## Calculated mean nearest-neighbour distance and band gap of crystals that contain cadmium

Listed here are 7 crystals that contain cadmium together with their mean nearest-neighbour distance and band gap. The calculations used r2SCAN+rVV10 as implemented in VASP 6.6.1. The mean atomic mass follows directly from each formula and is not a result of the calculations.

| crystal | structure | mean nearest-neighbour distance (Å) | band gap (eV) | mean atomic mass (u) |
|---|---|---|---|---|
| MgCdSeS | P3m1 | 2.522 | 1.9 | 61.9 |
| ZnCdSe2 | P-3m1 | 2.549 | 1.4 | 83.9 |
| Cd2SeS | Amm2 | 2.680 | 0.3 | 84.0 |
| ZnCd2Te3 | I-4m2 | 2.739 | 1.3 | 112.2 |
| ZnCd | Fd-3m | 2.870 | 0.0 | 88.9 |
| Cd2TeSe | P4/mmm | 2.934 | 0.0 | 107.8 |
| YCd3 | Fm-3m | 3.071 | 0.0 | 106.5 |

Crystals with a larger mean nearest-neighbour distance mostly have a smaller band gap. The trend does not hold for ZnCd2Te3 and Cd2SeS. Although the mean nearest-neighbour distance of ZnCd2Te3 is larger (2.739 Å versus 2.680 Å), its band gap is larger (1.3 eV versus 0.3 eV).